Listed below are 12 crystals of three elements together with their volume per atom and density. These values were obtained from calculations with PET-OMAD-S performed in UPET 0.3.1.

```
crystal,structure,volume per atom (Å³),density (g/cm³)
LaNiSi,I4_1md,19.692,6.3
SnPb2Se3,Cmcm,27.761,7.7
NaSn2As2,R-3m,25.487,5.3
Ba2SO,P3m1,33.035,4.1
ZrNb3C4,Pm-3m,11.394,7.6
Ga4BiSb3,Amm2,29.255,6.1
Al7Sb3As4,R3m,25.463,4.0
MgZn5O6,P-4m2,11.816,5.2
ZnCdSe2,Pmn2_1,25.109,5.6
KTaS3,cubic perovskite,22.185,4.7
Ga5Sb4As,Cm,27.254,5.5
Ag2AuSn3,Fmm2,21.170,10.1
```

Of the crystals in the table, Ag2AuSn3 had the highest density, at 10.1 g/cm³, and Al7Sb3As4 the lowest, at 4.0 g/cm³. No clear relation between the density and the volume per atom was evident in this table. In these calculations density followed from two quantities, the mean atomic mass and the volume per atom. Dividing the first, in u, by the second, in Å³, and multiplying by 1.6605 yielded g/cm³. Although the density of NaSn2As2, 5.3 g/cm³, was close to that of MgZn5O6, 5.2 g/cm³, their volume per atom differed markedly, at 25.487 Å³ and 11.816 Å³. Among the crystals in the table, 3 contain tin. Their mean density was 7.7 g/cm³, while that of the others was 5.5 g/cm³.